This table summarizes net spin moment per atom, degree of spin polarisation near the Fermi level and density of states near the Fermi level of 14 crystals that contain lead, as computed at the PBEsol level with FLEUR MaX-R8.1. All structures had previously been relaxed at the PBE level. Mean atomic mass is derived from composition, not from the calculations.

| crystal | structure | net moment per atom (μB) | degree of spin polarisation (%) | mean atomic mass (u) | DOS within 0.2 eV of the Fermi level (states/eV per atom) |
|---|---|---|---|---|---|
| NbRuPb2O6 | P4/mmm | 0.1 | 37 | 70.4 | 0.3 |
| TiAl2PbO6 | P-3m1 | 0.0 | 47 | 40.5 | 0.3 |
| VPbO3 | cubic perovskite | 0.1 | 19 | 61.2 | 0.4 |
| LiTiPbH6 | F-43m | 0.0 | 50 | 29.8 | 0.4 |
| Mn2PbSb | P-6m2 | 1.6 | 10 | 109.7 | 0.5 |
| MnCo2RuPb2 | P-3m1 | 0.9 | 23 | 114.7 | 0.6 |
| RuPbO3 | R3m | 0.3 | 8 | 71.3 | 0.6 |
| CrPbO3 | cubic perovskite | 0.4 | 100 | 61.4 | 0.6 |
| Fe2Co4SiPb | R-3m | 1.2 | 26 | 72.8 | 0.6 |
| Mn6GaPbC2 | P4/mmm | 0.9 | 42 | 63.1 | 0.8 |
| Co3PbC | Pm-3m | 0.4 | 19 | 79.2 | 0.8 |
| Mn2HgPb | P4/mmm | 2.0 | 59 | 129.4 | 1.0 |
| Mn6GePb | P4/mmm | 1.8 | 26 | 76.2 | 1.0 |
| GdMnPb | P6_3/mmc | 3.6 | 53 | 139.8 | 1.6 |

A higher mean atomic mass mostly goes with a larger net spin moment per atom, though not in every case. This does not hold for MnCo2RuPb2 and Mn6GePb: MnCo2RuPb2 has the higher mean atomic mass (114.7 u against 76.2 u), but its net spin moment per atom is smaller (0.9 μB against 1.8 μB). NbRuPb2O6 and CrPbO3 also deviate from this trend. Although NbRuPb2O6 has the higher mean atomic mass (70.4 u against 61.4 u for CrPbO3), its net spin moment per atom is smaller, at 0.1 μB compared with 0.4 μB.